# Arsenic-doped crystals: calculated distance to the site's neighbours and substitution energy

For 9 arsenic-doped crystals, the table shows the distance to the site's neighbours and substitution energy. These were obtained from PET-OMat-S+D3(BJ) calculations in UPET.

| crystal | crystal structure | defect | mean distance to neighbours (Å) | substitution energy (eV) |
|---|---|---|---|---|
| GaInSb2 | P1 | As-doped, cell of 36 atoms | 2.59 | -0.3 |
| CdTe | P3_121 | As-doped, cell of 24 atoms | 2.60 | 1.0 |
| MgZnTe2 | P-4m2 | As-doped, cell of 32 atoms | 2.46 | 1.1 |
| GaSe | R3m | As-doped, cell of 28 atoms | 2.43 | 1.3 |
| MoSeS | P-3m1 | As-doped, cell of 36 atoms | 2.56 | 1.6 |
| MoS2 | P6_3/mmc | As-doped, cell of 24 atoms | 2.56 | 1.7 |
| W3MoSe4S4 | P3m1 | As-doped, cell of 36 atoms | 2.57 | 1.7 |
| Al2Se3 | Cc | As-doped, cell of 30 atoms | 2.39 | 1.9 |
| Hf4SeS7 | P3m1 | As-doped, cell of 36 atoms | 2.62 | 2.8 |

No clear link between the substitution energy and the distance to the site's neighbours can be seen here. Among the crystals, 4 contain sulfur. Their mean distance to the site's neighbours is 2.58 Å, against 2.49 Å for the rest. Only neutral defects are considered. Atoms removed or added are exchanged with the pure elements.